### Mean nearest-neighbour distance and density of crystals that contain nickel

With vdW-DF-cx in VASP, the mean nearest-neighbour distance and density were calculated for 19 crystals that contain nickel. The table collects the results. The mean atomic mass is not a result of the calculations. It follows directly from the chemical formula.

```
crystal              mean atomic mass (u)  mean nearest-neighbour distance (Å)  density (g/cm³)
NiPtIrRu (Pmmm)                       137                               2.6583           16.932
NiPtRhRu (Pmmm)                       114                               2.6430           14.355
NiTe (NiAs type)                       93                               2.6266            8.610
Ta8NiPt3 (P422)                       174                               2.6142           17.140
Ta4NiPt (I422)                        163                               2.6129           16.528
Fe2Ni3Pt3 (P-4m2)                     109                               2.5757           14.280
FeCoNiPt (Pmmm)                        92                               2.5487           12.750
Ta2Ni (I4/mcm)                        140                               2.5467           15.231
FeCoNiPd (Pmmm)                        70                               2.5302            9.811
Al2NiRu (Cmmm)                         53                               2.5118            7.056
Co3Ni3PtW (P-4m2)                      91                               2.5075           13.164
MnCo3Ni3Pt (P-4m2)                     75                               2.4863           11.128
NiCu (R-3m)                            61                               2.4798            9.344
TiFe2Co2Ni7 (P-4m2)                    57                               2.4563            8.761
CrFe2Co2Ni7 (P-4m2)                    58                               2.4550            9.034
MnFe2Co2Ni7 (P-4m2)                    58                               2.4490            8.970
Fe2Co2Ni7Cu (P-4m2)                    59                               2.4388            9.152
MnFe2Ni (Pmmm)                         56                               2.4326            8.334
Mn2GaNiN (P4/mmm)                      50                               2.0258            7.897
```

At the top end of the density range stands Ta8NiPt3 with 17.140 g/cm³. The bottom end is Al2NiRu with 7.056 g/cm³. A higher density usually goes with a higher mean atomic mass in this table, with some exceptions. Not every pair follows this. NiCu has a higher density than NiTe, 9.344 g/cm³ against 8.610 g/cm³, yet its mean atomic mass is lower: 61 u against 93 u. The lower density of NiTe, despite heavier atoms than in NiCu, comes from the space each atom occupies. In NiTe this is 17.964 Å³, against 10.862 Å³ in NiCu. A mean density of 16.300 g/cm³ is found for the 3 crystals that contain tantalum, and one of 10.599 g/cm³ for all others.